## Table of band gap, volume per atom and density for crystals that contain magnesium

For 10 crystals that contain magnesium, the band gap, volume per atom and density were calculated with MS2 using VASP, and the results are given below.

```
crystal               band gap (eV)  volume per atom (Å³)  density (g/cm³)
MgB2 (P6/mmm)                 0.000                  9.47             2.68
LaYMgO4 (I4mm)                3.013                 12.67             5.92
Li2MgPb (Heusler)             0.000                 19.35             5.26
Mg4HfTiS8 (P222_1)            1.419                 20.68             3.33
LiNdMgHg (F-43m)              0.000                 24.14             6.47
Mg2Sn (antifluorite)          0.000                 25.83             3.59
MgTe (NiAs type)              1.069                 25.88             4.87
Mg5PbSe3S3 (Cm)               2.415                 25.94             3.53
NaMgSb (P4/nmm)               1.187                 27.05             3.46
RbNdMgHg (F-43m)              0.000                 34.32             5.50
```

Within this table, the density does not follow the band gap in any clear way.